Table: Debye temperature, formation energy and shear modulus of crystals that contain tantalum

Below are the Debye temperature, formation energy and shear modulus of 12 crystals that contain tantalum. All values come from PET-MAD-S 1.6 calculations run in UPET.

| crystal | structure | elastic Debye temperature (K) | formation energy (eV/atom) | shear modulus (GPa) |
|---|---|---|---|---|
| Ta3VC2 | P3m1 | 417.92 | -0.658 | 114.89 |
| ZrTaB2 | R-3m | 502.41 | -0.547 | 119.25 |
| TaWCN | R3m | 377.85 | -0.440 | 91.86 |
| Ta2NbV2C5 | Cm | 582.98 | -0.655 | 146.99 |
| Ta2WMo3 | Amm2 | 323.40 | -0.063 | 85.82 |
| HfTa2C3 | Immm | 474.42 | -0.878 | 145.58 |
| HfTa2NbC4 | R3m | 518.17 | -0.840 | 154.43 |
| TiTaAl4 | Amm2 | 486.28 | -0.387 | 80.38 |
| Ti2TaVSi8 | C222 | 652.41 | -0.495 | 126.99 |
| Ta6CN5 | P2/m | 372.90 | -0.991 | 90.84 |
| TaPd8 | I4/mmm | 298.28 | -0.344 | 61.35 |
| ZrTa2MoSi2 | Fmm2 | 395.19 | -0.568 | 94.38 |

The largest and smallest values of shear modulus are found for HfTa2NbC4 (154.43 GPa) and TaPd8 (61.35 GPa) respectively. There is a positive tendency: where the shear modulus is higher, the Debye temperature is usually higher. TaWCN is an exception to this: its shear modulus is higher than that of TiTaAl4 (91.86 GPa against 80.38 GPa), yet its Debye temperature is lower (377.85 K against 486.28 K). Likewise, HfTa2C3 has a higher shear modulus than ZrTaB2 (145.58 GPa and 119.25 GPa), while its Debye temperature of 474.42 K is lower than the 502.41 K found for ZrTaB2. The 6 crystals that contain carbon have a mean shear modulus of 124.10 GPa, against 94.69 GPa for the others.